Below are 16 point defects in crystals that contain tungsten with their density of states near the Fermi level and outward shift of the neighbours. The values come from rev-vdW-DF2 calculations in VASP.

```
crystal      crystal structure                                              defect  DOS within 0.4 eV of the Fermi level (states/eV per atom)  mean outward shift of neighbours (Å)
HfWTe2S2                 P-6m2                         S vacancy, cell of 23 atoms                                                      0.352                                 0.271
NbWTe2Se2                 P3m1                 Te-on-Nb antisite, cell of 24 atoms                                                      0.314                                 0.236
NbWTeSe3                  P3m1                        Nb vacancy, cell of 23 atoms                                                      0.362                                 0.041
TiWMoS6                   P3m1                         W vacancy, cell of 35 atoms                                                      0.404                                 0.025
Nb2WMoS8                  Pmm2          Nb vacancy (site 2 of 2), cell of 23 atoms                                                      0.297                                 0.023
TiWMo2Te8                 P3m1   Ti-on-Mo antisite (site 1 of 2), cell of 36 atoms                                                      0.461                                 0.017
Nb2W2Te3Se5               P3m1         Nb vacancy (next to 6 Se), cell of 35 atoms                                                      0.463                                -0.016
WSnSe2S2                  P3m1          Se vacancy (next to 3 W), cell of 23 atoms                                                      0.387                                -0.021
WC                         R3m           C vacancy (site 1 of 2), cell of 27 atoms                                                      0.419                                -0.022
NbWMo2Se8                 Pmm2          Mo vacancy (site 2 of 2), cell of 23 atoms                                                      0.637                                -0.029
HfWSe2S2                  P3m1    S-on-Se antisite (next to 3 W), cell of 24 atoms                                                      0.194                                -0.032
ReWMo2S8                  Pmm2  S vacancy (next to 1 Mo and 2 W), cell of 23 atoms                                                      0.357                                -0.033
TaW2MoSe8                 Pmm2    W-on-Se antisite (site 1 of 4), cell of 24 atoms                                                      0.104                                -0.055
NbWTe3S                   P3m1    W-on-Te antisite (site 1 of 3), cell of 24 atoms                                                      0.310                                -0.117
ZrWTe3Se                  P3m1          Te vacancy (site 3 of 3), cell of 23 atoms                                                      0.512                                -0.156
NbWTe4                   P-6m2   W-on-Te antisite (next to 3 Nb), cell of 24 atoms                                                      0.275                                -0.203
```

No consistent trend connects the density of states near the Fermi level with the outward shift of the neighbours in the table.